Computed maximum gap near the Fermi level, maximum shift of a host atom and outward shift of the neighbours of point defects in crystals that contain indium

Tabulated are calculated maximum gap near the Fermi level, maximum shift of a host atom and outward shift of the neighbours (PBE, CP2K) for 10 point defects in crystals that contain indium.

```
crystal     crystal structure                                                      defect  max. gap near the Fermi level (eV)  max. shift of a host atom (Å)  mean outward shift of neighbours (Å)
AlGaInP3                 P3m1  Ga-on-P antisite (next to 1 Al and 3 Ga), cell of 24 atoms                                0.34                           0.13                                 0.097
Cs2InAgBr6              Fm-3m                                Cs vacancy, cell of 29 atoms                                0.60                           0.15                                 0.089
GaInTeSe                    –                  Se-on-Te antisite, sheet, cell of 36 atoms                                0.58                           0.07                                -0.032
ScAl2InN4                P2/m           Sc-on-Al antisite (site 1 of 2), cell of 32 atoms                                1.72                           0.09                                 0.084
KInP2S7                    C2                   S vacancy (site 2 of 4), cell of 32 atoms                                1.71                           0.87                                -0.303
ScInPN                    R3m                                 P vacancy, cell of 27 atoms                                0.76                           0.40                                -0.205
AlInAsP                    Pm                  Al vacancy (site 2 of 3), cell of 23 atoms                                0.38                           0.52                                -0.268
Al3InN4                 Pm-3m                         Al-on-In antisite, cell of 32 atoms                                1.95                           0.12                                -0.123
In2AsP                  P-4m2                          P-on-In antisite, cell of 32 atoms                                0.21                           0.16                                -0.127
InSb              zinc blende                                Sb vacancy, cell of 31 atoms                                0.22                           0.33                                -0.335
```

A larger maximum shift of a host atom tends to go with a smaller outward shift of the neighbours. Compared with the Se-on-Te antisite in GaInTeSe, the Ga-on-P antisite in AlGaInP3 has a larger maximum shift of a host atom, 0.13 Å against 0.07 Å, but a larger outward shift of the neighbours, 0.097 Å against -0.032 Å. Crystals that contain phosphorus (5 in total) average 0.42 Å in maximum shift of a host atom, the others 0.15 Å. The S vacancy in KInP2S7 has the largest maximum shift of a host atom (0.87 Å), the Se-on-Te antisite in GaInTeSe the smallest (0.07 Å).